For 8 crystals that contain silicon, we calculated the mean nearest-neighbour distance and formation energy with PBEsol, using GPAW. The results are given below.

| crystal | mean nearest-neighbour distance (Å) | formation energy (eV/atom) |
|---|---|---|
| Si5Sn7 (P3m1) | 2.586 | 0.191 |
| SiGe9Sn2 (Cm) | 2.471 | 0.053 |
| Si4Ge5Pb (Cm) | 2.424 | 0.104 |
| ZrCo6SiGe5 (P-6m2) | 2.405 | −0.459 |
| Ni3PtSi4 (Pm) | 2.303 | −0.609 |
| HfSiSn2O8 (R3m) | 1.793 | −2.075 |
| Co2WSiO7 (Cm) | 1.763 | −1.688 |
| SiO2 (C222_1) | 1.625 | −2.764 |

Crystals with a higher formation energy tend to have a larger mean nearest-neighbour distance as well. Compared with SiGe9Sn2, Si4Ge5Pb has a higher formation energy (0.104 eV/atom against 0.053 eV/atom) but a smaller mean nearest-neighbour distance (2.424 Å against 2.471 Å), contrary to the trend. Values of the mean nearest-neighbour distance lie between 1.625 Å, for SiO2, and 2.586 Å, for Si5Sn7.

Some of these crystals exist only on paper, and calculations of this kind cannot show whether all of them can be made.